# Table of density and mean nearest-neighbour distance for crystals of space group I4/mmm that contain indium

I calculated the density and mean nearest-neighbour distance of 12 crystals of space group I4/mmm that contain indium with PBE, using VASP 6.6.1, and collect the results in the table below.

| crystal | density (g/cm³) | mean nearest-neighbour distance (Å) |
|---|---|---|
| Al4In | 4.0 | 2.88 |
| Al3In | 4.2 | 2.98 |
| Sc2GaInN4 | 5.9 | 2.21 |
| In3Sb2P | 6.4 | 2.85 |
| BaSrTaInO6 | 7.0 | 2.19 |
| In5Cu2 | 7.6 | 2.97 |
| In2Cu | 7.7 | 2.87 |
| GaIn2N3 | 7.8 | 2.20 |
| In2Ag | 8.0 | 3.06 |
| In2Ni | 8.1 | 2.76 |
| InBi2N3 | 9.7 | 2.27 |
| In2Au | 9.9 | 3.03 |

The mean nearest-neighbour distance ranges from 2.19 Å for BaSrTaInO6 to 3.06 Å for In2Ag. The mean nearest-neighbour distance and the density show no consistent relation across these crystals.